Table of crystals of three elements: elastic constant C13 and density

With PET-OMAD-S in UPET, the elastic constant C13 and density were calculated for 10 crystals of three elements. The results are listed in the table.

| crystal | C13 (GPa) | density (g/cm³) |
|---|---|---|
| NaBe2Ge2 (P4/nmm) | 32.43 | 4.07 |
| Ga5InP6 (P3m1) | 36.30 | 4.28 |
| Al2BAs3 (P3m1) | 44.10 | 4.05 |
| GePb2C (P-4m2) | 48.33 | 8.47 |
| SrCo2Si2 (I4/mmm) | 56.76 | 5.48 |
| Ga6PN5 (P31m) | 72.35 | 5.71 |
| HfTi3Ge2 (I4mm) | 76.92 | 7.81 |
| Cu3Ag3Sn2 (P4mm) | 91.19 | 9.58 |
| NbAl2Ru3 (P4/mmm) | 123.07 | 8.91 |
| ZrHf2N2 (R-3m) | 127.24 | 11.47 |

The density ranges from 4.05 g/cm³ for Al2BAs3 to 11.47 g/cm³ for ZrHf2N2. A tendency is seen between density and elastic constant C13. Where the density is higher, the elastic constant C13 is mostly higher too. GePb2C is an exception. Its density is higher than that of Ga6PN5 (8.47 g/cm³ against 5.71 g/cm³). Yet its elastic constant C13, 48.33 GPa, is lower than that of Ga6PN5, 72.35 GPa.